Films with (10-10) faces: ionisation energy and band gap

For 6 films with (10-10) faces, the ionisation energy and band gap were calculated with PBE+D3 using VASP 6.6.1. The results are collected in the following table. The crystal structures had been relaxed with PBEsol beforehand.

| crystal | crystal structure | film | ionisation energy (eV) | band gap (eV) |
|---|---|---|---|---|
| SiC(10-10) | P6_3mc | 10.7 Å, H-capped | 5.00 | 2.568 |
| SnC(10-10) | wurtzite | 15.4 Å, H-capped | 4.44 | 1.516 |
| AlN(10-10) | wurtzite | 10.8 Å | 5.65 | 2.644 |
| CuH(10-10) | wurtzite | 7.3 Å | 4.34 | 0.406 |
| ZnS(10-10) | wurtzite | 6.6 Å | 5.92 | 2.445 |
| Li3N(10-10) | P6/mmm | 12.5 Å | 2.79 | 0.932 |

The largest band gap in the table belongs to AlN(10-10) (2.644 eV), whereas the smallest band gap is found for CuH(10-10) (0.406 eV). In general, the ionisation energy is higher where the band gap is larger. Against this tendency, SiC(10-10) has a larger band gap than ZnS(10-10) (2.568 eV and 2.445 eV) but a lower ionisation energy (5.00 eV and 5.92 eV).